The table holds mean nearest-neighbour distance, density of states near the Fermi level and maximum atomic spin moment for 12 crystals of space group F-43m. The values come from PBEsol calculations run in VASP 6.6.1. Unlike the other columns, the mean atomic mass needs no calculation beyond the formula.

| crystal | mean nearest-neighbour distance (Å) | DOS within 0.2 eV of the Fermi level (states/eV per atom) | max. spin moment of an atom (μB) | mean atomic mass (u) |
|---|---|---|---|---|
| ErYZnCd | 3.129 | 1.8 | 2.44 | 108.49 |
| GdScIr4 | 2.773 | 0.6 | 6.80 | 161.85 |
| TaCoW2 | 2.688 | 0.8 | 1.22 | 151.89 |
| TbLuCr4 | 2.674 | 2.2 | 6.01 | 90.31 |
| CoCuRePb | 2.667 | 0.9 | 1.20 | 128.97 |
| LaScFe4 | 2.640 | 1.1 | 1.90 | 67.87 |
| InNi4Bi | 2.607 | 0.7 | 0.03 | 93.10 |
| YScFe4 | 2.605 | 0.8 | 1.60 | 59.54 |
| CaScFe4 | 2.600 | 0.9 | 1.56 | 51.40 |
| ScHfMn4 | 2.564 | 1.2 | 0.52 | 73.87 |
| TiCo4W | 2.440 | 1.6 | 0.32 | 77.91 |
| SrLaTiFeO6 | 2.053 | 0.4 | 0.93 | 42.62 |

The largest maximum atomic spin moment in the table belongs to GdScIr4 (6.80 μB), the smallest to InNi4Bi (0.03 μB). Maximum atomic spin moment and mean nearest-neighbour distance tend to rise together in this table. Compare LaScFe4 with TaCoW2: maximum atomic spin moment 1.90 μB against 1.22 μB, mean nearest-neighbour distance 2.640 Å against 2.688 Å. The maximum atomic spin moment of LaScFe4 is larger, yet its mean nearest-neighbour distance is smaller.